**Germanium vacancies in crystals that contain nitrogen and their calculated defect formation energy, outward shift of the neighbours and maximum shift of a host atom**

For this part of the work we calculated the defect formation energy, outward shift of the neighbours and maximum shift of a host atom of 8 germanium vacancies in crystals that contain nitrogen, using PBEsol as implemented in Quantum ESPRESSO, and the results are collected in the table below.

| crystal | crystal structure | defect | defect formation energy (eV) | mean outward shift of neighbours (Å) | max. shift of a host atom (Å) |
|---|---|---|---|---|---|
| Zn3Al2Ge3N8 | Cmm2 | Ge vacancy (site 2 of 2), cell of 31 atoms | 4.46 | 0.548 | 0.994 |
| ZnGeN2 | R3m | Ge vacancy, cell of 27 atoms | 4.76 | 0.293 | 0.408 |
| Ge3Sn3N8 | Pm | Ge vacancy (site 2 of 3), cell of 27 atoms | 8.06 | 0.293 | 1.236 |
| SiGe5N8 | F-43m | Ge vacancy (4-fold site), cell of 27 atoms | 8.53 | 0.207 | 0.215 |
| Si2Ge3SnN8 | Pm | Ge vacancy (site 2 of 3), cell of 27 atoms | 9.09 | 0.160 | 0.415 |
| Ge2SiN4 | P2_1/m | Ge vacancy (site 2 of 2), cell of 27 atoms | 9.58 | 0.050 | 0.182 |
| Si3Ge3N8 | Pm | Ge vacancy (site 3 of 3), cell of 27 atoms | 9.25 | 0.016 | 0.164 |
| Si2GeN4 | Pm | Ge vacancy (site 1 of 2), cell of 27 atoms | 9.06 | 0.013 | 0.180 |

Looking across the table, the defect formation energy and the outward shift of the neighbours mostly move in opposite directions, so that a higher defect formation energy usually comes with a smaller outward shift of the neighbours. Against this trend, the Ge vacancy in Ge2SiN4 combines a higher defect formation energy than the Ge vacancy in Si2GeN4 (9.58 eV versus 9.06 eV) with an outward shift of the neighbours that is larger (0.050 Å versus 0.013 Å). The defect energies are for neutral defects, taking the pure elements as the reservoir for the atoms that are added or removed.